The table below lists the bulk modulus, Poisson's ratio and minimum optical phonon frequency of 17 crystals of space group R3m that contain arsenic. All values were calculated with GFN1-xTB in tblite.

```
crystal,bulk modulus (GPa),Poisson's ratio,min. optical phonon at Γ (cm⁻¹)
In7As5P2,56.6,0.3691,11.81
In4BiAsP2,53.1,0.3638,12.03
AlIn6As2P5,63.2,0.3486,21.99
Al2Ga5SbAs6,59.0,0.3427,17.34
Ga2In3AsP4,68.5,0.3122,35.79
Al4GaAs5,64.3,0.3084,36.34
AlGa4SbAs4,57.0,0.3078,24.78
Al7As5P2,67.9,0.3040,33.41
Al3Ga2As5,62.8,0.3014,34.69
Al4Ga3As7,62.5,0.3005,28.69
Ga7SbAs5P,57.8,0.2998,22.74
Al4GaAs4P,65.4,0.2992,38.00
Al4AsP3,69.0,0.2806,55.46
Al2Ga3As2P3,64.8,0.2750,43.07
Al7AsP6,68.8,0.2748,43.64
AlB4As4N,144.6,0.2122,74.94
B4SbAsP2,149.3,0.1923,81.73
```

A higher minimum optical phonon frequency is, for the most part, accompanied by a higher bulk modulus. Al4GaAs5 and Al7As5P2 do not follow the tendency. The minimum optical phonon frequency is 36.34 cm⁻¹ for Al4GaAs5 and 33.41 cm⁻¹ for Al7As5P2, so higher for Al4GaAs5, while the bulk modulus of Al4GaAs5 (64.3 GPa) is lower than that of Al7As5P2 (67.9 GPa). The highest bulk modulus in the table belongs to B4SbAsP2, with 149.3 GPa. The lowest bulk modulus is that of In4BiAsP2, with 53.1 GPa.